This data set contains 16 crystals of space group Cmm2. For each, MACE with MACE-MPA-0 provides the calculated maximum zone-centre phonon frequency without LO shift, bulk modulus, mean nearest-neighbour distance and minimum optical phonon frequency.

```
crystal,"max. phonon at Γ, no LO shift (cm⁻¹)",bulk modulus (GPa),mean nearest-neighbour distance (Å),min. optical phonon at Γ (cm⁻¹)
Ti2NbMoC4,543.64,307,2.21,114
Zr2V3W4Mo,244.92,246,2.65,28
Si2GeSnO8,868.29,229,1.82,177
Hf2NbIrO8,699.59,214,2.04,65
Hf2VIrO8,705.40,214,2.00,93
MnFe7B4,518.94,210,2.14,59
Hf2SiSnO8,791.18,205,1.93,100
TiTaMo2,211.37,201,2.69,77
Zr2Ta5NbSi4,330.09,199,2.65,71
ZrSiSn2O8,773.73,195,1.92,110
Zr2HfTa5Si4,314.86,185,2.66,62
Zr2GeSnO8,735.57,182,2.01,90
ZrWGe2O8,720.48,180,1.95,88
MnFe4Co3,269.16,172,2.44,37
Mg2Sb3AsO12,763.59,167,1.96,107
Ba3HfTi2O9,745.11,130,2.13,54
```

The table's highest bulk modulus belongs to Ti2NbMoC4 (307 GPa), its lowest to Ba3HfTi2O9 (130 GPa). The bulk modulus varies without any clear dependence on the minimum optical phonon frequency.